## Results for films that contain gallium: work function, band gap and surface energy

This table gives calculated values of the work function, band gap and surface energy for 13 films that contain gallium. All values come from r2SCAN calculations run in GPAW 26.7.0.

```
crystal,crystal structure,film,work function (eV),band gap (eV),surface energy (J/m²)
GaSb(100),I-4m2,16.3 Å,4.34,0.000,0.407
ZnGaAu(10-10),P-62m,6.3 Å,4.46,0.000,0.865
Ga2InAu2(0001),P6_3/mmc,19.3 Å,4.21,0.000,0.838
Ga2Te5(100),I4/m,3.9 Å,5.78,0.000,0.355
YGaPt(10-10),P-62m,6.3 Å,3.06,0.000,1.562
MgScGa(110),half-Heusler,6.8 Å,3.92,0.000,1.165
GaAs(0001),R-3m,13.3 Å,4.14,0.000,1.330
GaIn2Sb2As(010),Imm2,5.7 Å,5.05,0.000,0.301
MgGaIn2(110),I-4m2,4.4 Å,4.06,0.000,0.593
LaGa3Cu(100),I4mm,4.2 Å,4.05,0.000,1.156
GaInTe2(11-20),R-3m,6.4 Å,4.47,0.000,0.316
LiGa2Ir(110),Heusler,8.5 Å,4.34,0.000,1.065
GaNiIrBi(100),Pmn2_1,3.9 Å,4.07,0.000,0.846
```

The highest surface energy in the table belongs to YGaPt(10-10) and the lowest surface energy to GaIn2Sb2As(010). On the whole, the surface energy falls as the work function rises: where the work function is larger, the surface energy is mostly lower. LiGa2Ir(110) and MgGaIn2(110) go against this tendency. The work function is 4.34 eV for LiGa2Ir(110) and 4.06 eV for MgGaIn2(110), so it is larger for LiGa2Ir(110), but the surface energy of LiGa2Ir(110) is higher: 1.065 J/m² compared with 0.593 J/m². The work function is practically the same for ZnGaAu(10-10) (4.46 eV) and for GaInTe2(11-20) (4.47 eV). Even so, the surface energy of ZnGaAu(10-10) is 0.865 J/m² and that of GaInTe2(11-20) is 0.316 J/m². Among the crystals in the table, 4 contain indium. Their mean surface energy is 0.512 J/m², compared with 0.972 J/m² for all others.